Crystals of two elements: basal-plane Drude plasma energy and volume per atom

So far, 9 crystals of two elements have been calculated with BEEF-vdW in VASP, and their basal-plane Drude plasma energy and volume per atom are listed in the table.

| crystal | structure | basal-plane Drude plasma energy (eV) | volume per atom (Å³) |
|---|---|---|---|
| Cu2Rh | CdI2 type | 6.7 | 13.155 |
| RuMo2 | I4/mmm | 7.3 | 15.456 |
| Zr2N | CdI2 type | 3.8 | 16.460 |
| Ti2N | CdI2 type | 3.7 | 12.465 |
| Nb2Ru | I4/mmm | 5.7 | 16.784 |
| Hf2N | CdI2 type | 3.9 | 15.627 |
| CuPt2 | I4/mmm | 6.7 | 14.750 |
| Cu2Ir | CdI2 type | 6.8 | 13.297 |
| Ta2Ru | I4/mmm | 5.9 | 16.809 |

Among these crystals, RuMo2 has the highest basal-plane Drude plasma energy (7.3 eV) and Ti2N the lowest (3.7 eV). Across these crystals, volume per atom does not follow basal-plane Drude plasma energy in any obvious way. In the series Ti2N 3.7 eV, Zr2N 3.8 eV, Hf2N 3.9 eV, where one element moves down its group, the basal-plane Drude plasma energy rises at each step. The 3 crystals that contain nitrogen have a mean basal-plane Drude plasma energy of 3.8 eV, and the others one of 6.5 eV.